The table lists the mean nearest-neighbour distance, bulk modulus, shear modulus and elastic constant C11 of 6 crystals of space group R-3m that contain arsenic, calculated with PET-OMat-S in UPET.

| crystal | mean nearest-neighbour distance (Å) | bulk modulus (GPa) | shear modulus (GPa) | C11 (GPa) |
|---|---|---|---|---|
| GaIn4Sb4As | 2.9430 | 48.32 | 14.3 | 68.26 |
| In2AsP | 2.7962 | 59.62 | 27.8 | 96.58 |
| Mg6Sb3As | 2.7489 | 39.48 | 21.2 | 66.55 |
| Ga2AsP | 2.6015 | 77.49 | 30.1 | 125.40 |
| Al2AsP | 2.5659 | 96.20 | 48.3 | 155.38 |
| As | 2.5595 | 47.11 | 30.2 | 107.06 |

- Al2AsP had the highest shear modulus, at 48.3 GPa, and GaIn4Sb4As the lowest, at 14.3 GPa.
- The shear modulus mostly rose with the elastic constant C11 across the table.
- An exception appeared between GaIn4Sb4As and Mg6Sb3As. The elastic constant C11 was 68.26 GPa for GaIn4Sb4As and 66.55 GPa for Mg6Sb3As, but the shear modulus was 14.3 GPa and 21.2 GPa, so the shear modulus of GaIn4Sb4As was lower.